### Crystals of two elements: density of states near the Fermi level and Fermi velocity

The table below lists the density of states near the Fermi level and Fermi velocity of 6 crystals of two elements, calculated with r2SCAN in GPAW. The calculations were performed on crystal structures that had first been relaxed with PBEsol. Unlike the other columns, the mean atomic mass is not calculated but is determined by the formula alone.

\begin{tabular}{lrrrr}
\hline
crystal & structure & mean atomic mass (u) & DOS within 0.2 eV of the Fermi level (states/eV per atom) & mean Fermi velocity (×10⁵ m/s) \\
\hline
PbTe & WC type & 167.40 & 0.3 & 5.12 \\
TaSi2 & I4/mmm & 79.04 & 0.3 & 8.17 \\
TaW2 & CdI2 type & 182.88 & 0.4 & 7.80 \\
HfTi & R-3m & 113.18 & 1.5 & 3.89 \\
NbRu & WC type & 96.99 & 1.1 & 4.21 \\
NbSi2 & I4/mmm & 49.69 & 0.3 & 7.23 \\
\hline
\end{tabular}

A tendency can be observed for the Fermi velocity to be lower in crystals whose density of states near the Fermi level is higher, though not without exceptions. Compared with PbTe, TaW2 has the higher density of states near the Fermi level (0.4 states/eV per atom against 0.3 states/eV per atom) and nevertheless the higher Fermi velocity (7.80 ×10⁵ m/s against 5.12 ×10⁵ m/s), contrary to the tendency. Among these crystals, the Fermi velocity is highest for TaSi2 (8.17 ×10⁵ m/s) and lowest for HfTi (3.89 ×10⁵ m/s).